Results for crystals of space group Fm-3m: band gap and effective electron mass

In this experiment the band gap and effective electron mass of 14 crystals of space group Fm-3m were computed with WC, and FLEUR was used for all runs. The table collects the results. Structural relaxation was not part of these runs. It had been done before, with r2SCAN.

\begin{tabular}{lrr}
\hline
crystal & band gap (eV) & electron mass (mₑ) \\
\hline
Sr2HfSiO6 & 4.3 & 0.69 \\
Ba2TaAsO6 & 2.3 & 0.64 \\
SrMgTi2O6 & 1.9 & 0.56 \\
Ba2ZrPbO6 & 2.3 & 0.37 \\
Sr2HfGeO6 & 4.5 & 0.36 \\
Sr2YSbO6 & 3.7 & 0.36 \\
Sr2AlSbO6 & 2.3 & 0.30 \\
ZrSnPb2O6 & 2.5 & 0.28 \\
Mg2ZrSnO6 & 1.0 & 0.27 \\
ZrTiSn2O6 & 1.7 & 0.24 \\
Sr2GaSbO6 & 1.1 & 0.20 \\
K3P & 0.9 & 0.15 \\
CsRbCd2Br6 & 0.7 & 0.14 \\
K3Sb & 0.8 & 0.11 \\
\hline
\end{tabular}

The band gap spans from 0.7 eV for CsRbCd2Br6 to 4.5 eV for Sr2HfGeO6. The band gap and the effective electron mass move mostly in the same direction: a larger band gap usually goes with a larger effective electron mass. ZrSnPb2O6 and SrMgTi2O6 go against this tendency: ZrSnPb2O6 has the larger band gap (2.5 eV against 1.9 eV), yet its effective electron mass is smaller, 0.28 mₑ against 0.56 mₑ. Averaged over the 11 crystals that contain oxygen, the band gap is 2.5 eV, and over the remaining ones it is 0.8 eV.